**Calculated minimum optical phonon frequency, mean nearest-neighbour distance and density for crystals that contain carbon**

I calculated the minimum optical phonon frequency, mean nearest-neighbour distance and density of 12 crystals that contain carbon with GFN1-xTB in tblite 0.8.0, and the table below lists the results.

\begin{tabular}{lrrr}
\hline
crystal & min. optical phonon at Γ (cm⁻¹) & mean nearest-neighbour distance (Å) & density (g/cm³) \\
\hline
SiC7 (P-43m) & 498 & 1.6363 & 3.3 \\
Ge3C5 (P-43m) & 198 & 1.7637 & 5.6 \\
SiC (Pmma) & 166 & 1.7917 & 2.9 \\
Ti5WC3 (Cm) & 129 & 2.0820 & 6.9 \\
TiSi3C4 (R3m) & 112 & 1.9194 & 3.3 \\
HfTi5CN5 (P3m1) & 73 & 2.0887 & 7.3 \\
Si5Ge2PbC4 (Pmm2) & 67 & 2.0985 & 4.9 \\
Si3Ge3PbC (Pmm2) & 54 & 2.2202 & 5.1 \\
Si3Ge3PbC (P3m1) & 42 & 2.2848 & 5.0 \\
Ge7C (Amm2) & -109 & 2.2974 & 4.8 \\
Ti3MoCN3 (Amm2) & -114 & 2.0566 & 6.5 \\
Ge15C (Amm2) & -118 & 2.3913 & 5.0 \\
\hline
\end{tabular}

Where the mean nearest-neighbour distance is larger, the minimum optical phonon frequency tends to be lower, with some exceptions. Si5Ge2PbC4 does not fit this: its mean nearest-neighbour distance is larger than that of Ti3MoCN3 (2.0985 Å against 2.0566 Å), yet its minimum optical phonon frequency is higher (67 cm⁻¹ against -114 cm⁻¹). In this set the minimum optical phonon frequency is lowest for Ge15C (-118 cm⁻¹) and highest for SiC7 (498 cm⁻¹). A negative value in this table of phonon frequencies stands for an imaginary frequency. I take that to mean the structure is not stable in this form.